**Table of band gaps for crystals that contain cadmium**

Listed here are 9 crystals that contain cadmium together with their band gaps, as calculated in VASP 6.6.1 at the revTPSS level. These calculations start from structures that had already been relaxed with PBE. The mean atomic mass given for each crystal follows from its formula alone. Some of the crystals here exist only on paper, and calculations of this sort cannot show which of them can be made.

\begin{tabular}{lrr}
\hline
crystal & mean atomic mass (u) & band gap (eV) \\
\hline
CdFe2Hg (Heusler) & 106 & 0.000 \\
CdHgS2 (Pmn2\_1) & 94 & 0.360 \\
Al2In2CdHgO8 (Pm) & 52 & 0.483 \\
Cd5Te3Se2 (Cm) & 110 & 0.607 \\
ZnCd3Se3S (Pm) & 84 & 0.855 \\
ZnCd3Se3S (R3m) & 84 & 0.887 \\
Mn2CdO4 (Fddd) & 41 & 0.974 \\
Al3InCd2O8 (R-3m) & 39 & 1.764 \\
Mg4CdS5 (R3m) & 37 & 2.389 \\
\hline
\end{tabular}

On the whole, the band gap tends to be smaller where the mean atomic mass is higher. Cd5Te3Se2 does not follow this pattern: its mean atomic mass is higher than that of CdHgS2 (110 u against 94 u), yet its band gap is larger (0.607 eV against 0.360 eV). The largest band gap here belongs to Mg4CdS5 (2.389 eV), and the smallest to CdFe2Hg (0.000 eV).